# Crystals of three elements: calculated density and volume per atom

In what follows, 10 crystals of three elements are compared by their density and volume per atom, all calculated with PBEsol in the unnamed plane-wave code.

| crystal | structure | density (g/cm³) | volume per atom (Å³) |
|---|---|---|---|
| TaNb3Co8 | R3m | 10.5 | 12.22 |
| LaCrO3 | cubic perovskite | 7.0 | 11.38 |
| Ti3SnO8 | C222 | 4.5 | 12.01 |
| HfReSi | P-62m | 14.1 | 15.46 |
| CdPbS2 | C2/m | 7.0 | 22.66 |
| Mn2CuIr | C2/m | 12.3 | 12.31 |
| NaBiS2 | Cccm | 5.3 | 23.13 |
| TiTaO4 | I4_1md | 7.3 | 11.11 |
| CoCu2Ag | I4/mmm | 9.7 | 12.52 |
| NiSbS | P2_13 | 7.0 | 16.75 |

No clear connection between the volume per atom and the density appears in these data. The density of a crystal is the mean atomic mass over the volume per atom, and for masses in u and volumes in Å³ a factor of 1.6605 converts the result to g/cm³. Splitting the table, the 3 crystals that contain sulfur average 20.85 Å³ in volume per atom, and the rest 12.43 Å³.